# The substitution energy and distance to the site's neighbours of oxygen-doped crystals

Here are 16 oxygen-doped crystals with their substitution energy and distance to the site's neighbours. Every value comes from an r2SCAN+rVV10 calculation run in the unnamed code.

```
crystal     crystal structure                     defect  substitution energy (eV)  mean distance to neighbours (Å)
CaF2                 fluorite  O-doped, cell of 48 atoms                       4.9                           2.3725
Hf5N4                    R-3m  O-doped, cell of 36 atoms                      -0.9                           2.3391
Sc3InN4                P4/mmm  O-doped, cell of 32 atoms                      -2.7                           2.3072
ZrHf2Ta3N6               P3m1  O-doped, cell of 48 atoms                      -0.8                           2.2737
TaMoC2                  P-6m2  O-doped, cell of 48 atoms                      -4.1                           2.2528
AgSbS                    Pnma  O-doped, cell of 24 atoms                      -0.4                           2.2401
HfTi2N3                  P2/m  O-doped, cell of 24 atoms                      -1.4                           2.2331
WC                    WC type  O-doped, cell of 36 atoms                      -1.9                           2.2259
AlGa5P3N3                P3m1  O-doped, cell of 36 atoms                      -1.6                           2.2066
Cu2ZnSnS4               I-42m  O-doped, cell of 32 atoms                      -0.4                           2.1008
Cu2ZnSnSe4              I-42m  O-doped, cell of 32 atoms                      -0.5                           2.0703
W2N3                 P6_3/mmc  O-doped, cell of 40 atoms                      -3.2                           2.0573
SiC                      P3m1  O-doped, cell of 70 atoms                       0.1                           2.0506
Al4GaInN6                  Cm  O-doped, cell of 48 atoms                      -0.5                           2.0027
GeSe                     Pnma  O-doped, cell of 32 atoms                      -1.2                           1.9949
BN                      P-6m2  O-doped, cell of 48 atoms                       1.6                           1.4836
```

O-doped CaF2 has the highest substitution energy in the table, at 4.9 eV, and O-doped TaMoC2 the lowest, at -4.1 eV. Whatever the substitution energy, the distance to the site's neighbours seems to go its own way in this table. These are neutral defects, and any atom added or removed is exchanged with its pure element.